Below you'll find 16 crystals that contain gallium with their formation energies. These are calculated values. The method was r2SCAN, run in VASP 6.6.1. The mean atomic mass is not a result of the calculations. It follows from the formula. Keep in mind that these calculations say nothing about whether each crystal can actually be made. A few are known only on paper.

```
crystal         structure  mean atomic mass (u)  formation energy (eV/atom)
Li2GaRh             F-43m                    47                     -0.4943
AlGa6In5Sb9As3         Cm                    98                     -0.2675
Sc3Ga2InN6             C2                    39                     -1.1027
AlGa4InSb6           P3m1                    96                     -0.2089
Al6GaAs6P              Cm                    51                     -0.6204
Al2Ga3In5Sb10          Pm                   103                     -0.2208
Ga2InP3                Cm                    58                     -0.4466
Al5Ga3As8            P3m1                    59                     -0.5569
AlGa4P3N2             R3m                    43                     -0.4451
AlGa5Sb2As4            P1                    77                     -0.3820
Ga4Co6Ge3Sn            C2                    69                     -0.0665
Ga4SbAs3              R3m                    78                     -0.3710
Ca2GaOsO6           Fm-3m                    44                     -2.2119
SrGaSi               Pmma                    62                     -0.4962
Ga2CO                P3m1                    42                     -0.5929
ScGa2InN4            P4mm                    44                     -0.5851
```

Crystals with a higher mean atomic mass mostly have a higher formation energy as well. It is a tendency, not a strict rule. Against this, Al6GaAs6P has a higher mean atomic mass than AlGa4P3N2 (51 u against 43 u). Its formation energy, -0.6204 eV/atom, is lower than that of AlGa4P3N2, -0.4451 eV/atom. Ga4Co6Ge3Sn has the highest formation energy in the table, at -0.0665 eV/atom. Ca2GaOsO6 has the lowest, at -2.2119 eV/atom.